# Table of mean nearest-neighbour distance and density for crystals that contain lead

Here are the mean nearest-neighbour distance and density of 14 crystals that contain lead, as obtained from SevenNet-0+D3(BJ) calculations with SevenNet.

```
crystal        structure  mean nearest-neighbour distance (Å)  density (g/cm³)
ZrPbBr6             P312                                2.697              4.8
GePbCO6               P2                                1.593              5.0
CaTi2PbO6         P4/mmm                                2.110              6.1
SrPbF4            P4/nmm                                2.358              6.3
Sr2ZrPbO6           Pmm2                                2.197              6.3
BaZr2PbO6         P4/mmm                                2.273              6.9
Sn3PbO8             Cmmm                                2.089              7.4
ScNbPb2O6           Pmm2                                2.056              7.7
SrHfTiPbO6          Pmmm                                2.154              7.8
ZrGePb2O6           Pmm2                                2.011              8.0
ZrTiPb2O6           I4/m                                2.124              8.1
Ba2HfPbO6         P4/mmm                                2.278              8.2
HfTiPb2O6           Pmm2                                2.055              9.0
NbCoPb      half-Heusler                                2.594             11.1
```

In this table the density and the mean nearest-neighbour distance show no clear relation. The extremes of the density are NbCoPb at 11.1 g/cm³ and ZrPbBr6 at 4.8 g/cm³. Whether every one of these crystals can actually be made is not something these calculations tell you. Some are known only on paper.